Each row of the table is one of 9 crystals that contain antimony. The columns hold volume per atom and density, and these were computed in VASP with sX-LDA.

```json
[
  {"crystal": "GaB2SbAs2 (P3m1)", "volume per atom (Å³)": 17.4, "density (g/cm³)": 5.78},
  {"crystal": "LiMgSb (half-Heusler)", "volume per atom (Å³)": 19.7, "density (g/cm³)": 4.29},
  {"crystal": "MgAuSb (half-Heusler)", "volume per atom (Å³)": 21.8, "density (g/cm³)": 8.71},
  {"crystal": "MgAgSb (half-Heusler)", "volume per atom (Å³)": 22.2, "density (g/cm³)": 6.33},
  {"crystal": "Al2GaSbAs2 (P3m1)", "volume per atom (Å³)": 23.9, "density (g/cm³)": 4.58},
  {"crystal": "MgInSb (half-Heusler)", "volume per atom (Å³)": 28.2, "density (g/cm³)": 5.12},
  {"crystal": "ZnSnSb2 (I-42d)", "volume per atom (Å³)": 30.6, "density (g/cm³)": 5.79},
  {"crystal": "ZnCdSn2Sb4 (I-4)", "volume per atom (Å³)": 32.0, "density (g/cm³)": 5.86},
  {"crystal": "CdSnSb2 (I-42d)", "volume per atom (Å³)": 33.4, "density (g/cm³)": 5.90}
]
```

The density and the volume per atom show no clear relation in this table. To find the density, we divide the mean atomic mass by the volume per atom. If the mass is in u and the volume in Å³, a factor of 1.6605 converts the result to g/cm³. The density is highest for MgAuSb (8.71 g/cm³) and lowest for LiMgSb (4.29 g/cm³).